### Net spin moment per atom and density of states near the Fermi level across crystals of space group P4/mmm

Here are 17 crystals of space group P4/mmm. We calculated their net spin moment per atom and density of states near the Fermi level with PBE, using Quantum ESPRESSO. The mean atomic mass is here for reference. It's fixed by the formula, not computed.

| crystal | net moment per atom (μB) | DOS within 0.2 eV of the Fermi level (states/eV per atom) | mean atomic mass (u) |
|---|---|---|---|
| NbCr3N4 | 0.977 | 0.563 | 38.12 |
| La2AlCoO6 | 0.024 | 0.343 | 45.97 |
| NbCrCN | 0.633 | 0.375 | 42.73 |
| Mn2CdNi | 2.055 | 0.736 | 70.24 |
| CoAgO2 | 0.798 | 0.925 | 49.70 |
| VZnSO2 | 0.137 | 0.311 | 36.08 |
| Lu2VCrO6 | 0.475 | 0.298 | 54.89 |
| LaTiAl2O6 | 0.100 | 0.194 | 33.67 |
| K2FeCuH6 | 0.200 | 0.449 | 20.36 |
| LaCrSO2 | 0.594 | 0.357 | 50.99 |
| Ca2NbVO6 | 0.170 | 0.283 | 32.00 |
| MgVSO2 | 0.199 | 0.259 | 27.86 |
| SrFeCO2 | 0.342 | 0.334 | 37.49 |
| YTiAl2O6 | 0.100 | 0.302 | 28.67 |
| Sr2VMnO6 | 0.299 | 0.210 | 37.71 |
| Mn6InGeC2 | 0.876 | 0.764 | 54.11 |
| Y2TiCoO6 | 0.061 | 0.185 | 38.06 |

Put the density of states near the Fermi level next to the net spin moment per atom. Mostly, when one goes up, so does the other. Here's an exception. The density of states near the Fermi level of La2AlCoO6, 0.343 states/eV per atom, is higher than the 0.210 states/eV per atom of Sr2VMnO6. Even so, the net spin moment per atom of La2AlCoO6 is smaller: 0.024 μB, where Sr2VMnO6 has 0.299 μB.